Computed change in volume per atom and distance to the site's neighbours of selected point defects in crystals that contain barium

This table gives the change in volume per atom and distance to the site's neighbours of 10 point defects in crystals that contain barium, as obtained from SevenNet-0 calculations carried out in SevenNet 0.13.0.

```
crystal      crystal structure                      defect  change in volume (%)  mean distance to neighbours (Å)
BaGeB2O6                   R-3   P-doped, cell of 40 atoms                  3.34                             1.85
Ba3Zr2O7                I4/mmm   P-doped, cell of 24 atoms                  6.80                             2.64
Ba3MgNb2O9               P-3m1                      25% Ti                 -1.05                             2.03
Ba2SrSn3O9              P4/mmm  Fe-doped, cell of 30 atoms                 -1.27                             2.05
BaTi2As2O               P4/mmm  Hf-doped, cell of 24 atoms                  2.06                             2.12
Ba3SrMo4O16                 P1   N-doped, cell of 48 atoms                  0.35                             1.76
Ba2LaRuO6                  R-3                      25% Ir                  0.01                             1.99
BaSr2Ti3O9               P-3m1  Ru-doped, cell of 30 atoms                  0.35                             2.01
BaLiP                    P-62m                    11.1% Se                  1.81                             3.36
Ba2SrO3                  P-3m1                      25% La                 -2.77                             2.53
```

The distance to the site's neighbours is largest for BaLiP with 11.1% Se (3.36 Å) and smallest for N-doped Ba3SrMo4O16 (1.76 Å). For these crystals, the change in volume per atom and the distance to the site's neighbours appear to vary independently of each other.